All entries in the table come from PBEsol calculations in VASP and give the density, formation energy, density of states near the Fermi level and mean nearest-neighbour distance of 13 crystals that contain molybdenum.

| crystal | structure | density (g/cm³) | formation energy (eV/atom) | DOS within 0.2 eV of the Fermi level (states/eV per atom) | mean nearest-neighbour distance (Å) |
|---|---|---|---|---|---|
| ReMoO6 | P4/mmm | 5.824 | -1.8221 | 0.16 | 1.8790 |
| TiV2MoN4 | P3m1 | 6.935 | -1.2307 | 0.51 | 2.0758 |
| NbMoN2 | P4/mmm | 8.832 | -0.7440 | 0.61 | 2.1615 |
| TiNbMoC2 | R3m | 7.273 | -0.5917 | 0.36 | 2.1174 |
| VMoS5 | I4mm | 2.467 | -0.2286 | 0.63 | 2.1895 |
| Mo2As2O | R-3m | 6.077 | -0.1818 | 0.70 | 2.1085 |
| Ru3Mo3P2 | Pm | 9.656 | -0.1710 | 0.72 | 2.4234 |
| TiMo | P2_1/m | 7.705 | -0.0994 | 1.14 | 2.6269 |
| WMoS6 | P4mm | 3.391 | -0.0565 | 0.26 | 2.2056 |
| HfNbW2Mo2 | Imm2 | 13.271 | -0.0439 | 0.56 | 2.7805 |
| NiMo | R-3m | 9.838 | 0.1954 | 1.21 | 2.6418 |
| LuVMo2 | P2/m | 10.460 | 0.2727 | 0.99 | 2.6467 |
| In2Fe3Mo3 | R-3m | 9.786 | 0.3103 | 1.01 | 2.5787 |

In most cases, the higher the density, the larger the mean nearest-neighbour distance. Exceptions exist. One is TiV2MoN4, whose density of 6.935 g/cm³ is higher than the 2.467 g/cm³ of VMoS5, while its mean nearest-neighbour distance of 2.0758 Å is smaller than the 2.1895 Å of VMoS5. Of all entries, HfNbW2Mo2 has the highest density, at 13.271 g/cm³, and VMoS5 the lowest density, at 2.467 g/cm³.